Listed: density of states near the Fermi level, mean nearest-neighbour distance and density of 8 crystals of space group Cmmm, computed with PBEsol in VASP 6.6.1. The mean atomic mass is given by the chemical formula alone and was not calculated.

| crystal | DOS within 0.2 eV of the Fermi level (states/eV per atom) | mean atomic mass (u) | mean nearest-neighbour distance (Å) | density (g/cm³) |
|---|---|---|---|---|
| AgBi3 | 0.5 | 183.7 | 3.311 | 11.139 |
| TiTa3 | 1.6 | 147.7 | 2.815 | 14.109 |
| Al2Cu | 0.3 | 39.2 | 2.683 | 4.558 |
| LaGaInNi | 0.7 | 95.5 | 2.637 | 7.536 |
| SrCd2S3 | 0.1 | 68.1 | 2.615 | 4.483 |
| HfNb2Si3 | 0.5 | 74.8 | 2.610 | 7.797 |
| Al4CoNiRu2 | 0.5 | 53.5 | 2.511 | 7.152 |
| ZrSi2O | 0.3 | 40.8 | 2.240 | 4.657 |

The highest density of states near the Fermi level is found for TiTa3 (1.6 states/eV per atom), the lowest for SrCd2S3 (0.1 states/eV per atom). A higher density of states near the Fermi level mostly goes with a higher density here. Compare LaGaInNi (density of states near the Fermi level 0.7 states/eV per atom, density 7.536 g/cm³) with AgBi3 (density of states near the Fermi level 0.5 states/eV per atom, density 11.139 g/cm³). LaGaInNi has the higher density of states near the Fermi level, yet the lower density.